### Computed longitudinal speed of sound and lattice parameter a for crystals of space group R3 that contain sulfur

Listed here are 10 crystals of space group R3 that contain sulfur together with their longitudinal speed of sound and lattice parameter a, which were computed with MACE-MPA-0 using MACE 0.3.16.

```
crystal	longitudinal speed of sound (km/s)	a (Å)
Pd4Se5S3	3.9	8.694
Ni4Sb3S5	5.0	8.353
Zr4Te3SO4	4.9	8.333
AlIn3S6	5.0	6.500
MnSnS3	4.3	6.446
NaLiNbSbS6	3.7	6.339
ScAl2InS6	6.2	6.322
Al2GaInS6	5.8	6.254
Al3InS6	6.4	6.212
ScAl2GaS6	6.6	6.206
```

Of all the crystals in the table, ScAl2GaS6 shows the highest longitudinal speed of sound (6.6 km/s) and NaLiNbSbS6 the lowest (3.7 km/s). There is a general tendency for the lattice parameter a to be smaller in crystals whose longitudinal speed of sound is higher.

Ni4Sb3S5 and NaLiNbSbS6 go against this: Ni4Sb3S5 has the higher longitudinal speed of sound of the two (5.0 km/s against 3.7 km/s), yet its lattice parameter a is larger (8.353 Å against 6.339 Å). Taken separately, the 5 crystals that contain aluminium average 6.0 km/s in longitudinal speed of sound, and the rest average 4.4 km/s.